# Calculated formation energy, maximum zone-centre phonon frequency without LO shift and volume per atom of crystals of space group I-4m2

The following table holds calculated formation energy, maximum zone-centre phonon frequency without LO shift and volume per atom for 19 crystals of space group I-4m2. We run all calculations with PBEsol in VASP.

```
crystal      formation energy (eV/atom)  max. phonon at Γ, no LO shift (cm⁻¹)  volume per atom (Å³)
Cd2HgSe3                         -0.436                                 182.7                  28.5
In3Sb2As                         -0.096                                 193.2                  32.5
Zn3TeSe2                         -0.558                                 218.4                  24.2
Ga3In2SbAs4                      -0.192                                 250.5                  26.0
Zn3Se2S                          -0.707                                 294.8                  21.3
Zn2CdS3                          -0.736                                 317.2                  21.0
Zn3SeS2                          -0.757                                 320.3                  20.3
BaMgAl3                          -0.201                                 323.1                  24.4
Mg2Cd3TeS4                       -0.863                                 355.5                  25.5
Mg4CdSe3S2                       -1.153                                 369.3                  25.0
Al2InAs2N                        -0.353                                 433.4                  19.0
Al3AsP2                          -0.522                                 436.2                  21.2
TiNiRuSi2                        -0.622                                 563.6                  13.7
ScNbO4                           -3.168                                 655.0                  13.0
Ti2Mo2CN                         -0.687                                 759.9                  12.4
TiSi2C3                          -0.105                                 820.0                  11.2
ZrHfGe2O8                        -2.690                                 888.4                  11.6
B3PN2                            -0.620                                1034.5                   7.6
Lu2H2C                           -0.165                                1648.7                  19.3
```

Crystals with a larger volume per atom mostly have a lower maximum zone-centre phonon frequency without LO shift. The tendency does not hold for Mg2Cd3TeS4 and Zn3Se2S. With 25.5 Å³ against 21.3 Å³, Mg2Cd3TeS4 has the larger volume per atom, yet its maximum zone-centre phonon frequency without LO shift (355.5 cm⁻¹) is higher than that of Zn3Se2S (294.8 cm⁻¹). For the 3 crystals that contain titanium, the mean volume per atom is 12.4 Å³. For all others it is 21.3 Å³. In3Sb2As shows the largest volume per atom in the table, at 32.5 Å³, while B3PN2 has the smallest, at 7.6 Å³. Compare Al2InAs2N and Lu2H2C: almost equal in volume per atom (19.0 Å³, 19.3 Å³), they part clearly in maximum zone-centre phonon frequency without LO shift (433.4 cm⁻¹, 1648.7 cm⁻¹).